The mean nearest-neighbour distance and surface energy given here for 10 films that contain germanium were calculated, with SevenNet-0 as the method and SevenNet as the code.

```
crystal         crystal structure    film  mean nearest-neighbour distance (Å)  surface energy (J/m²)
MgGeAs2(110)                I-42d  10.6 Å                                2.488                    0.5
NbGe2(001)                 I4/mmm   4.2 Å                                2.747                    0.8
NiPdGe2(100)               Pmn2_1   5.3 Å                                2.399                    0.9
Si2GeC(110)                 I-42d   8.8 Å                                1.990                    0.9
TiSiGe(001)                  P2/c   6.0 Å                                2.542                    1.0
VMo2Si5Ge(010)                 Cm   4.5 Å                                2.491                    1.1
Co3Ge2(11-20)               P-6m2   3.9 Å                                2.397                    1.1
Ni2Ge(001)                   Pnma  10.9 Å                                2.389                    1.4
MgGeN2(100)                Pna2_1   5.5 Å                                1.838                    1.5
Ge2SiN4(010)               P2_1/m   4.5 Å                                1.741                    2.1
```

As a rule, the surface energy tends to be lower where the mean nearest-neighbour distance is larger. Against the tendency, the surface energy of VMo2Si5Ge(010) is higher than that of Si2GeC(110) (1.1 J/m² against 0.9 J/m²), even though VMo2Si5Ge(010) has the larger mean nearest-neighbour distance (2.491 Å against 1.990 Å). The largest mean nearest-neighbour distance belongs to NbGe2(001), at 2.747 Å. The smallest belongs to Ge2SiN4(010), at 1.741 Å.